A table of crystals that contain nickel with their Fermi velocity and volume per atom

For this exercise, the Fermi velocity and volume per atom of 16 crystals that contain nickel were calculated with SCAN, using VASP, and collected in the table below.

| crystal | structure | mean Fermi velocity (×10⁵ m/s) | volume per atom (Å³) |
|---|---|---|---|
| Al3Ni | Pmmm | 8.209 | 13.70 |
| NiAs | NiAs type | 6.595 | 13.75 |
| Al2NiRh | Heusler | 5.063 | 12.37 |
| LiAl2Ni | Heusler | 9.775 | 12.34 |
| NiGe | CsCl type | 7.259 | 12.43 |
| InNiSb | half-Heusler | 7.603 | 19.72 |
| AlGaNi2 | Heusler | 7.341 | 11.62 |
| ZrInNi2 | Heusler | 3.508 | 15.18 |
| Ta3Ni | Cu3Au type | 3.742 | 15.92 |
| InNi2Sb | Heusler | 4.615 | 15.66 |
| CoNiSi2 | P4/mmm | 4.191 | 10.45 |
| TaNiSi2 | I4/mmm | 3.233 | 13.16 |
| ScNi | CsCl type | 6.119 | 15.47 |
| FeCo2Ni | C2/m | 4.075 | 10.98 |
| Ni3Sn | Fm-3m | 4.887 | 12.48 |
| NiSn | CsCl type | 6.183 | 15.63 |

Comparing the columns for Fermi velocity and volume per atom revealed no clear tendency in either direction.